Listed below are the calculated density of states near the Fermi level, change in volume per atom and distance to the site's neighbours of 16 point defects in crystals that contain gallium. The calculations were done with PBEsol in the unnamed code.

```
crystal     crystal structure                                                                defect  DOS within 0.4 eV of the Fermi level (states/eV per atom)  change in volume (%)  mean distance to neighbours (Å)
GaInSb2                    Cm                                            Pb-doped, cell of 32 atoms                                                      0.401                  1.87                             3.14
GaInTe2                    Pm                                                              8.33% Cd                                                      0.373                 -0.33                             2.99
Zr5Ga3O              P6_3/mcm                                            Pb-doped, cell of 36 atoms                                                      0.619                  1.06                             2.83
Ga2InSb2As               P3m1                                            Te-doped, cell of 24 atoms                                                      0.129                  1.12                             2.82
BaGa2                  P4/nmm                                            Cd-doped, cell of 24 atoms                                                      0.357                  1.13                             2.81
ZrTi2Ga4               I4/mmm                                            Ta-doped, cell of 28 atoms                                                      0.629                 -1.18                             2.73
GaCu6Sn                 P-6m2                                            Hg-doped, cell of 48 atoms                                                      0.283                  0.88                             2.72
Ga5Sb4As                  R3m                                                                25% Te                                                      0.269                  3.47                             2.72
MnGaCu2Te4                I-4                                            Ge-doped, cell of 32 atoms                                                      0.295                  0.38                             2.66
Ga4Ru3                   C2/m                     6.67% Ag, −0.5% biaxial strain in the (100) plane                                                      0.687                  1.36                             2.64
GaFe3              Cu3Au type  Al-doped, −0.75% biaxial strain in the (001) plane, cell of 32 atoms                                                      0.659                  0.02                             2.54
GaInSe3                   R32                                            Si-doped, cell of 30 atoms                                                      0.203                  0.02                             2.53
Ga3In2Sb5                 R3m                                                                 5% Ge                                                      0.108                 -1.32                             2.53
Ca3Ga8                   Immm                                                              6.25% Zn                                                      0.352                 -0.57                             2.46
MnGaCo2               Heusler                                            Si-doped, cell of 32 atoms                                                      0.628                 -0.53                             2.38
Ga2Mo2C              P6_3/mmc                                                               6.25% V                                                      0.437                 -0.78                             2.02
```

The density of states near the Fermi level is highest for Ga4Ru3 with 6.67% Ag (0.687 states/eV per atom) and lowest for Ga3In2Sb5 with 5% Ge (0.108 states/eV per atom). No clear trend links the change in volume per atom to the density of states near the Fermi level in this table. The density of states near the Fermi level hardly distinguishes Pb-doped Zr5Ga3O (0.619 states/eV per atom) from Ta-doped ZrTi2Ga4 (0.629 states/eV per atom), but the change in volume per atom does: 1.06 % against -1.18 %.